Calculations with optB86b-vdW in VASP 6.6.1 have given us the mean nearest-neighbour distance and density of 9 crystals of two elements, which are set out in the table below. The mean atomic mass in the table is not a result of the calculations but follows directly from the formula.

<table>
<tr><th>crystal</th><th>mean nearest-neighbour distance (Å)</th><th>mean atomic mass (u)</th><th>density (g/cm³)</th></tr>
<tr><td>PbI2 (Cmce)</td><td>3.23</td><td>153.67</td><td>5.96</td></tr>
<tr><td>Bi2Se3 (R3m)</td><td>2.92</td><td>130.97</td><td>7.44</td></tr>
<tr><td>AgPd3 (I4/mmm)</td><td>2.77</td><td>106.78</td><td>11.53</td></tr>
<tr><td>InSe (R3m)</td><td>2.67</td><td>96.90</td><td>5.42</td></tr>
<tr><td>BaSe3 (P-42_1m)</td><td>2.66</td><td>93.56</td><td>5.60</td></tr>
<tr><td>SiGe5 (Imm2)</td><td>2.45</td><td>65.21</td><td>4.67</td></tr>
<tr><td>MgZn2 (P6_3/mmc)</td><td>2.70</td><td>51.69</td><td>5.27</td></tr>
<tr><td>SiGe (zinc blende)</td><td>2.42</td><td>50.36</td><td>3.81</td></tr>
<tr><td>MgS (wurtzite)</td><td>2.45</td><td>28.18</td><td>2.06</td></tr>
</table>

The largest mean nearest-neighbour distance in the table belongs to PbI2 (3.23 Å), and the smallest to SiGe (2.42 Å). In most cases, the crystals whose mean nearest-neighbour distance is larger are also those whose mean atomic mass is higher. Against this trend, MgZn2 combines a larger mean nearest-neighbour distance than BaSe3 (2.70 Å versus 2.66 Å) with a mean atomic mass that is lower (51.69 u versus 93.56 u).